Using VASP 6.6.1 at the rSCAN level, we obtained the lattice parameter a, density and formation energy of 6 crystals of the CsCl type that contain ruthenium, as listed below.

```
crystal	a (Å)	density (g/cm³)	formation energy (eV/atom)
RuSi	2.9207	8.61	-0.61
AlRu	2.9808	8.03	-0.71
VRu	2.9869	9.47	-0.28
TiRu	3.0662	8.58	-0.83
TaRu	3.1560	14.90	-0.30
NbRu	3.1572	10.24	-0.16
```

With few exceptions, the density is higher where the formation energy is higher. Exceptions do occur. AlRu has a higher formation energy than TiRu (-0.71 eV/atom against -0.83 eV/atom), yet its density is lower (8.03 g/cm³ against 8.58 g/cm³). Moving down the group in the series VRu 9.47 g/cm³, NbRu 10.24 g/cm³, TaRu 14.90 g/cm³, the density rises at every step. The density ranges from 8.03 g/cm³ for AlRu to 14.90 g/cm³ for TaRu.